Table of maximum gap near the Fermi level and distance to the site's neighbours for point defects in crystals that contain arsenic

I calculated the maximum gap near the Fermi level and distance to the site's neighbours of 8 point defects in crystals that contain arsenic with LDA in CP2K, and the table below lists the results.

| crystal | crystal structure | defect | max. gap near the Fermi level (eV) | mean distance to neighbours (Å) |
|---|---|---|---|---|
| Al4AsP3 | Pm | 12.5% Zn | 1.54 | 2.3559 |
| BAs | zinc blende | 3.7% Te | 1.15 | 2.1992 |
| Al6SbAs4P | C222 | 6.25% Te | 1.14 | 2.6688 |
| AlGaAsP | Pmm2 | 25% Zn | 0.91 | 2.3608 |
| Ga2AsP | Cm | 5.56% Sn | 0.91 | 2.5251 |
| Al2SbAs | P-4m2 | Te-doped, cell of 32 atoms | 0.85 | 2.7272 |
| AlGaInAs3 | Pmm2 | 12.5% Zn | 0.45 | 2.4196 |
| As2Te3 | C2/m | Al-doped, cell of 30 atoms | 0.34 | 2.6822 |

The distance to the site's neighbours runs from 2.1992 Å for BAs with 3.7% Te up to 2.7272 Å for Te-doped Al2SbAs. The distance to the site's neighbours and the maximum gap near the Fermi level tend to move in opposite directions in this table, although a few rows break the pattern. Al6SbAs4P with 6.25% Te and AlGaInAs3 with 12.5% Zn do not fit the trend: distance to the site's neighbours 2.6688 Å against 2.4196 Å, yet maximum gap near the Fermi level 1.14 eV against 0.45 eV, so the maximum gap near the Fermi level of Al6SbAs4P with 6.25% Te is larger. For Al4AsP3 with 12.5% Zn and AlGaAsP with 25% Zn the distance to the site's neighbours is almost the same (2.3559 Å, 2.3608 Å). The maximum gap near the Fermi level is not: 1.54 eV for Al4AsP3 with 12.5% Zn, 0.91 eV for AlGaAsP with 25% Zn.